## Computed volume per atom, density and formation energy of crystals that contain antimony

Listed here are 14 crystals that contain antimony with their volume per atom, density and formation energy. These are calculated values, obtained with PBE in CP2K, not measurements. The mean atomic mass is given from the formula of each crystal. No calculation of the structure enters it.

```
crystal,structure,volume per atom (Å³),density (g/cm³),formation energy (eV/atom),mean atomic mass (u)
In2BSb3,Imm2,29.7,5.64,0.1951,100.95
InSb,Pmmn,28.6,6.87,-0.0018,118.29
TaNb2Sb3,Cm,21.7,9.32,-0.0307,122.01
GeSnSb2Te5,Cm,34.1,5.81,-0.1101,119.21
Al2Ga2InSb5,R3m,31.5,4.83,-0.1584,91.70
Ga2In2Sb2AsP,Pm,29.4,5.08,-0.1774,89.81
In4SbAsP2,R3m,29.9,4.99,-0.1787,89.74
GaIn4SbAs4,I-4m2,30.0,5.26,-0.2195,95.05
AlGaSbAs,R3m,26.9,4.53,-0.2707,73.35
NaZnSb,P4/nmm,25.2,4.61,-0.3082,70.04
Ca2Sn2Pb3Sb,P-4m2,29.5,7.47,-0.3621,132.62
NaMgSb,P4/nmm,28.4,3.29,-0.5015,56.35
InSbSe2O2,Cmmm,20.6,5.72,-0.5091,71.09
Mg3WPb3Sb2O14,P321,16.2,6.01,-1.6186,58.52
```

The highest density in the table belongs to TaNb2Sb3 (9.32 g/cm³). The lowest density belongs to NaMgSb (3.29 g/cm³). Broadly, the mean atomic mass follows the density: a higher density mostly goes with a higher mean atomic mass. Compare Mg3WPb3Sb2O14 with Al2Ga2InSb5: the density of Mg3WPb3Sb2O14 is higher (6.01 g/cm³ against 4.83 g/cm³), while its mean atomic mass is lower (58.52 u against 91.70 u). This runs against the tendency. Al2Ga2InSb5 has heavier atoms than Mg3WPb3Sb2O14 and is still less dense. The larger volume per atom of Al2Ga2InSb5, 31.5 Å³ compared with 16.2 Å³, accounts for this, since density is mean atomic mass divided by volume per atom. GeSnSb2Te5 and InSbSe2O2 have nearly the same density (5.81 g/cm³ and 5.72 g/cm³), but clearly different mean atomic masses: 119.21 u and 71.09 u.